Table of lattice parameter a and density for crystals with the antifluorite structure

This table gives the lattice parameter a and density of 10 crystals with the antifluorite structure. All values were calculated with PBE using CP2K.

| crystal | a (Å) | density (g/cm³) |
|---|---|---|
| Ca2Si | 7.1670 | 2.0 |
| Al2Cu | 5.7919 | 4.0 |
| Co2Si | 5.2723 | 6.6 |
| Pt2Si | 5.7398 | 14.7 |
| Ir2N | 5.3645 | 17.1 |
| Na2S | 6.5782 | 1.8 |
| Sr2Si | 7.6441 | 3.0 |
| Al2Pb | 6.9369 | 5.2 |
| K2Se | 7.7694 | 2.2 |
| K2O | 6.4802 | 2.3 |

The lattice parameter a and the density mostly move in opposite directions in this table: a larger lattice parameter a usually goes with a lower density. This does not hold for Sr2Si and Na2S. Although the lattice parameter a of Sr2Si is larger (7.6441 Å compared with 6.5782 Å), its density of 3.0 g/cm³ is higher than the 1.8 g/cm³ of Na2S. Likewise, Al2Pb does not follow the trend when compared with K2O. With a lattice parameter a of 6.9369 Å, Al2Pb exceeds the 6.4802 Å of K2O, while its density (5.2 g/cm³) is higher than the 2.3 g/cm³ found for K2O. For Al2Cu and Pt2Si I obtain nearly equal lattice parameters a (5.7919 Å and 5.7398 Å) but distinctly different densities, namely 4.0 g/cm³ and 14.7 g/cm³. Of the crystals in the table, Ir2N has the highest density (17.1 g/cm³) and Na2S the lowest (1.8 g/cm³).

PBE usually gives volumes slightly larger than measured, and so densities slightly too low.